Crystals with the half-Heusler structure: lattice parameter a and Debye temperature

Recorded below are the lattice parameter a and Debye temperature of 15 crystals with the half-Heusler structure. Every value was calculated with PET-OMAD-S using UPET 0.3.1.

| crystal | a (Å) | elastic Debye temperature (K) |
|---|---|---|
| MgCuSb | 6.1604 | 305.98 |
| AlCuRu | 5.6046 | 221.65 |
| LiZnN | 4.8542 | 664.43 |
| HfNiSi | 5.7298 | 394.81 |
| LiGaC | 4.9385 | 745.27 |
| LiMgSb | 6.5934 | 301.72 |
| NbRuSi | 5.8480 | 296.05 |
| GaInPt | 6.1737 | 177.15 |
| TiNiSb | 5.8710 | 319.39 |
| MgCuSn | 6.1498 | 307.00 |
| ScCuSn | 6.1475 | 352.90 |
| LiMgP | 5.9687 | 578.12 |
| LuZnSn | 6.4583 | 158.17 |
| InTlPt | 6.4646 | 146.57 |
| MgPtSb | 6.2752 | 237.15 |

On the whole, the Debye temperature is lower where the lattice parameter a is larger. The tendency fails for MgCuSn relative to AlCuRu: the lattice parameter a is larger for MgCuSn (6.1498 Å, as against 5.6046 Å), whereas the Debye temperature is higher (307.00 K, as against 221.65 K). The lattice parameter a ranges from 4.8542 Å for LiZnN to 6.5934 Å for LiMgSb.